**Results for crystals with the cubic perovskite structure that contain oxygen: minimum direct gap, lattice parameter a and density**

The table below lists the minimum direct gap, lattice parameter a and density of 11 crystals with the cubic perovskite structure that contain oxygen, all calculated with rev-vdW-DF2 in CP2K.

```
crystal  minimum direct gap (eV)   a (Å)  density (g/cm³)
BaSnO3                      0.76  4.2036             6.80
SrZrO3                      3.62  4.1691             5.20
SnPbO3                      1.53  4.1437             8.73
HfPbO3                      2.46  4.1275            10.24
SrSnO3                      1.42  4.1213             6.03
SrHfO3                      4.20  4.1092             7.52
KNbO3                       2.13  4.0228             4.59
KTaO3                       2.89  3.9864             7.03
PbTiO3                      1.69  3.9614             8.10
SrTiO3                      2.17  3.9273             5.03
CaGeO3                      1.18  3.7896             4.90
```

Across these crystals, the minimum direct gap showed no clear dependence on the density. Down the group, step by step, the minimum direct gap went up without exception: SrTiO3 2.17 eV, SrZrO3 3.62 eV, SrHfO3 4.20 eV.